Crystals of three elements: minimum direct gap, extinction coefficient at 193 nm, onset of strong absorption and refractive index at 193 nm

We calculated the minimum direct gap, extinction coefficient at 193 nm, onset of strong absorption and refractive index at 193 nm of 17 crystals of three elements with mBJ, using VASP 6.6.1, and collected the results in the table. The structures themselves were relaxed with HSE06, not with the method used for the values.

```
crystal                    minimum direct gap (eV)  extinction coefficient at 193 nm  onset of absorption above 10 per μm (eV)  refractive index at 193 nm
LaYO3 (cubic perovskite)                     1.895                              1.32                                       2.2                        1.66
LaInO3 (cubic perovskite)                    1.810                              1.46                                       2.8                        2.33
HfGeO3 (cubic perovskite)                    2.643                              1.44                                       3.3                        1.51
TiGeO3 (cubic perovskite)                    2.709                              2.27                                       3.6                        1.83
GeSnO3 (cubic perovskite)                    3.231                              1.95                                       3.9                        0.95
GeSiO3 (cubic perovskite)                    3.317                              1.59                                       4.1                        2.38
Mg3BN3 (P4/mmm)                              1.464                              0.48                                       4.4                        2.31
LaAlO3 (cubic perovskite)                    4.241                              0.38                                       4.4                        2.31
SrSnO3 (I4/mcm)                              3.511                              0.22                                       5.2                        2.06
ZnSiN2 (Pna2_1)                              4.779                              0.30                                       5.9                        2.74
Mg5HgO6 (P-6m2)                              0.896                              0.21                                       6.2                        1.80
Sc2Ge2O7 (C2/m)                              5.880                              0.28                                       6.3                        2.42
Mg5CdO6 (P-6m2)                              3.435                              0.16                                       6.4                        1.76
Mg5ZnO6 (P-6m2)                              4.630                              0.15                                       6.5                        1.73
GeCO4 (I-4)                                  7.961                              0.00                                       8.2                        1.72
SiGeO4 (I-4)                                 7.788                              0.00                                       8.7                        1.49
MgSiO3 (R-3)                                 8.312                              0.00                                       9.0                        1.72
```

Compare the onset of strong absorption and extinction coefficient at 193 nm columns: a higher onset of strong absorption tends to go with a lower extinction coefficient at 193 nm. LaYO3 and GeSnO3 break the rule: GeSnO3 has a higher onset of strong absorption (3.9 eV against 2.2 eV) and still a higher extinction coefficient at 193 nm (1.95 against 1.32). A series in which one element moves down its group shows the extinction coefficient at 193 nm increasing at every step: Mg5ZnO6 0.15, Mg5CdO6 0.16, Mg5HgO6 0.21.